Using PBE+D3(BJ) within CP2K, we calculated the ionisation energy and band gap of 7 films with (100) faces. The results are collected in the table. The crystal structures entering these calculations had been optimized with PBEsol.

```
crystal,crystal structure,film,ionisation energy (eV),band gap (eV)
Al2O3(100),C2/m,5.7 Å,7.15,4.374
Al2GaSb2As(100),Imm2,4.2 Å,5.22,1.495
LiGaS2(100),Pna2_1,16.4 Å,6.09,2.434
SnSiO4(100),I-4,7.9 Å,8.51,3.072
Si2GeC(100),Pmn2_1,9.9 Å,4.75,0.372
AlGa4P5(100),I-4m2,7.7 Å,5.44,1.250
Mg2Sn3O8(100),C2/m,14.8 Å,6.48,2.344
```

In general, the ionisation energy is higher where the band gap is larger, although the relation is not strict. A counterexample is given by Al2O3(100) and SnSiO4(100). With a band gap of 4.374 eV, Al2O3(100) exceeds SnSiO4(100) (3.072 eV) in this respect, but its ionisation energy, 7.15 eV, is lower than the 8.51 eV found for SnSiO4(100). The 3 crystals that contain oxygen have a mean ionisation energy of 7.38 eV, compared with 5.38 eV for the remaining entries. Among the crystals considered, SnSiO4(100) has the highest ionisation energy (8.51 eV), while Si2GeC(100) has the lowest (4.75 eV).